**Crystals of four elements: calculated net spin moments per atom**

We used VASP with r2SCAN to calculate the net spin moments per atom of 9 crystals of four elements, and the table summarizes what came out. The geometries used here come from earlier relaxations with PBEsol. Unlike the other columns, the mean atomic mass comes straight from the chemical formula and was not calculated.

```
crystal     structure  mean atomic mass (u)  net moment per atom (μB)
HfTi2NbO8        P422                  41.3                       0.1
Ba2VBiO6       P4/mmm                  63.1                       0.1
Ba2NiWO6        Fm-3m                  61.3                       0.2
Al3CoNiRh        Immm                  50.2                       0.2
Cs2MnHgF6       Fm-3m                  63.5                       0.3
TaFePb2O6       Fm-3m                  74.7                       0.5
BaSrMn2O6       Fm-3m                  43.1                       0.6
Mn2GaCo4Si     P4/mmm                  55.4                       1.1
MnFe7CoNi5       P4mm                  57.0                       1.9
```

Across this set, knowing the net spin moment per atom of a crystal says little about its mean atomic mass. Taken as a group, the 3 crystals that contain cobalt average 1.1 μB in net spin moment per atom, against 0.3 μB for all other entries.